The table below gives the shear modulus, volume per atom and elastic constant C12 of 15 crystals that contain rubidium. All values were calculated with SevenNet-l3i5 in SevenNet 0.13.0.

<table>
<tr><th>crystal</th><th>shear modulus (GPa)</th><th>volume per atom (Å³)</th><th>C12 (GPa)</th></tr>
<tr><td>RbNb4O5F (P4/mmm)</td><td>73.54</td><td>13.9</td><td>75.4</td></tr>
<tr><td>RbLaSn2O6 (P4/mmm)</td><td>83.83</td><td>14.0</td><td>80.6</td></tr>
<tr><td>Rb2CrAgF6 (Fm-3m)</td><td>11.48</td><td>17.1</td><td>33.1</td></tr>
<tr><td>RbZn2BO3F2 (R32)</td><td>15.43</td><td>17.9</td><td>39.5</td></tr>
<tr><td>Rb2KCrF6 (Fm-3m)</td><td>13.00</td><td>18.2</td><td>14.3</td></tr>
<tr><td>Rb3As5O9 (P31m)</td><td>5.89</td><td>22.0</td><td>11.8</td></tr>
<tr><td>Cs2RbF3 (I4/mmm)</td><td>10.95</td><td>27.2</td><td>15.8</td></tr>
<tr><td>Rb2WCl6 (Fm-3m)</td><td>3.70</td><td>30.2</td><td>9.4</td></tr>
<tr><td>Rb3K3Au2O2 (P-4m2)</td><td>9.80</td><td>32.8</td><td>9.2</td></tr>
<tr><td>CsRbSnCl6 (F-43m)</td><td>4.40</td><td>32.9</td><td>7.3</td></tr>
<tr><td>CsRbBr2 (P4/mmm)</td><td>5.90</td><td>39.8</td><td>5.6</td></tr>
<tr><td>RbPbBr3 (cubic perovskite)</td><td>7.17</td><td>42.9</td><td>6.6</td></tr>
<tr><td>Cs2RbBr3 (I4/mmm)</td><td>3.13</td><td>48.5</td><td>12.2</td></tr>
<tr><td>RbPbI3 (cubic perovskite)</td><td>6.42</td><td>51.4</td><td>9.9</td></tr>
<tr><td>Cs2RbI3 (I4/mmm)</td><td>2.51</td><td>57.9</td><td>9.9</td></tr>
</table>

- The shear modulus ranges from 2.51 GPa for Cs2RbI3 to 83.83 GPa for RbLaSn2O6.
- Crystals with a higher shear modulus mostly have a smaller volume per atom.
- Compare RbPbBr3 with Rb2WCl6. The shear modulus of RbPbBr3 is higher (7.17 GPa against 3.70 GPa), while its volume per atom is larger (42.9 Å³ against 30.2 Å³), contrary to the tendency.
- The shear modulus hardly differs between Rb3As5O9 (5.89 GPa) and CsRbBr2 (5.90 GPa), while the volume per atom does: 22.0 Å³ for Rb3As5O9, 39.8 Å³ for CsRbBr2.
- The mean shear modulus is 37.70 GPa for the 5 crystals that contain oxygen and 6.87 GPa for all others.